**Cadmium-doped crystals and their maximum gap near the Fermi level and substitution energy**

The maximum gap near the Fermi level and substitution energy of 7 cadmium-doped crystals follow. They were calculated with VASP, using r2SCAN.

| crystal | crystal structure | defect | max. gap near the Fermi level (eV) | substitution energy (eV) |
|---|---|---|---|---|
| Sc3GaO6 | R-3 | Cd-doped, cell of 40 atoms | 4.5 | 8.6 |
| ZnMoO4 | – | Cd-doped, sheet, cell of 36 atoms | 3.3 | 0.7 |
| AlGa2As3 | P6_3mc | Cd-doped, cell of 36 atoms | 0.9 | 1.2 |
| CaSc2O4 | Cmcm | Cd-doped, cell of 42 atoms | 3.4 | 4.4 |
| Al4Bi2O9 | Pbam | Cd-doped, cell of 30 atoms | 3.1 | 2.5 |
| MgZn3Te4 | Pmm2 | Cd-doped, cell of 32 atoms | 1.9 | 0.1 |
| Sc2O3 | C2/m | Cd-doped, cell of 45 atoms | 3.8 | 8.4 |

Cd-doped Sc3GaO6 has the highest substitution energy in the table, 8.6 eV. Cd-doped MgZn3Te4 has the lowest substitution energy, 0.1 eV. There is a positive tendency. Where the maximum gap near the Fermi level is larger, the substitution energy is mostly higher too. Not every pair fits. For Cd-doped ZnMoO4 the maximum gap near the Fermi level is 3.3 eV and the substitution energy is 0.7 eV. For Cd-doped AlGa2As3 they are 0.9 eV and 1.2 eV. The substitution energy of Cd-doped ZnMoO4 is lower, although its maximum gap near the Fermi level is larger. Split the table. The 3 crystals that contain scandium average 7.1 eV in substitution energy. The others average 1.1 eV.